We calculated the net spin moments per atom of 8 crystals that contain manganese. The calculations used r2SCAN and were run in VASP. All structures come from an earlier relaxation with PBE+U. The calculations do not give the mean atomic mass. It is derived from the formula of each crystal. Calculations of this kind do not tell us whether each crystal can be made. Some of them exist only on paper.

```
crystal              mean atomic mass (u)  net moment per atom (μB)
SrMnAgF6 (C2/c)                      40.5                      0.44
Cs2HfMn3F12 (R-3m)                   46.5                      0.28
Mg3Mn3B4O12 (R3)                     21.5                      0.23
TiMn2Ag6F18 (P-3m1)                  42.5                      0.22
MnCoCuO4 (Cmcm)                      34.5                      0.14
K2Mn2O3 (P2_1/c)                     33.7                      0.00
Mn2FeAg3O6 (P-3m1)                   48.8                      0.00
MnCo3O6 (Cmmm)                       32.8                      0.00
```

The 5 crystals that contain oxygen have a mean net spin moment per atom of 0.07 μB. The others have a mean of 0.31 μB. The net spin moment per atom does not follow the mean atomic mass in any clear way here.